Single layers, calculated band gap, electron affinity and ionisation energy

Quantum ESPRESSO calculations with PBEsol gave the band gap, electron affinity and ionisation energy of the 9 single layers tabulated below.

```
crystal     band gap (eV)  electron affinity (eV)  ionisation energy (eV)
ZnH2O2               2.23                    1.55                    3.78
Hf4TiSnS12           0.45                    5.86                    6.32
SnPHS3               2.07                    3.70                    5.77
PbSO4                3.91                    3.26                    7.18
In2SbBr              1.09                    3.52                    4.61
ZrHf2SeS5            0.96                    5.21                    6.17
P                    0.69                    4.25                    4.93
HfPtSe2S2            0.50                    4.99                    5.49
CdPbBr4              2.96                    3.75                    6.71
```

As a rule, the electron affinity is smaller where the band gap is larger. Against this, CdPbBr4 has a larger band gap than In2SbBr (2.96 eV against 1.09 eV) but a larger electron affinity (3.75 eV against 3.52 eV). The electron affinity ranges from 1.55 eV for ZnH2O2 to 5.86 eV for Hf4TiSnS12.